Results for crystals of space group Imm2, Debye temperature and volume per atom

For 10 crystals of space group Imm2, Debye temperature and volume per atom were computed with PET-OMat-S, using UPET, and are collected below.

| crystal | elastic Debye temperature (K) | volume per atom (Å³) |
|---|---|---|
| Al3Sb2P | 331.70 | 26.679 |
| Eu2MnCrSb4 | 217.06 | 26.306 |
| Al5AsP3N | 521.12 | 18.728 |
| NbNiPt | 347.32 | 14.740 |
| TiVP2 | 572.64 | 14.390 |
| Ta2Mo2Si7Ge | 568.16 | 14.373 |
| Hf3Nb2C2N3 | 527.12 | 11.695 |
| TaNbN2 | 644.38 | 11.035 |
| ZrVN2 | 720.51 | 10.595 |
| Zr2Ti2VN5 | 644.58 | 10.592 |

- On the whole, Debye temperature and volume per atom move in opposite directions. Where the Debye temperature is higher, the volume per atom is mostly smaller.
- An exception is TiVP2 against Hf3Nb2C2N3. Its Debye temperature is higher (572.64 K against 527.12 K), yet its volume per atom is larger (14.390 Å³ against 11.695 Å³).
- With almost equal Debye temperature, 521.12 K for Al5AsP3N and 527.12 K for Hf3Nb2C2N3, the two still end up far apart in volume per atom, at 18.728 Å³ and 11.695 Å³.
- Looking down the volume per atom column, the values run from 10.592 Å³ for Zr2Ti2VN5 to 26.679 Å³ for Al3Sb2P.

Whether every crystal listed here can actually be made is not settled by calculations like these, and some are known only on paper.